## Survey of maximum atomic spin moments in crystals of space group R32

For 7 crystals of space group R32, the maximum atomic spin moments were calculated with PBE in CP2K. The results follow. The crystal structures were relaxed beforehand with PBEsol. Unlike the other columns, the mean atomic mass requires no calculation, only the formula.

```
crystal	mean atomic mass (u)	max. spin moment of an atom (μB)
LaFe2PbO6	55.38	2.98
VAlO3	25.18	2.14
VAlS3	34.82	2.24
CaHfFe2O6	42.63	2.72
VAlSe3	62.97	2.38
SrHfFe2O6	47.38	2.78
Lu2YTiO6	58.27	0.99
```

The maximum atomic spin moment ranges from 0.99 μB for Lu2YTiO6 to 2.98 μB for LaFe2PbO6. Within this set, the maximum atomic spin moment does not follow the mean atomic mass in any recognizable way. For the 3 entries that contain iron, the mean maximum atomic spin moment comes to 2.83 μB. For the rest it is 1.94 μB.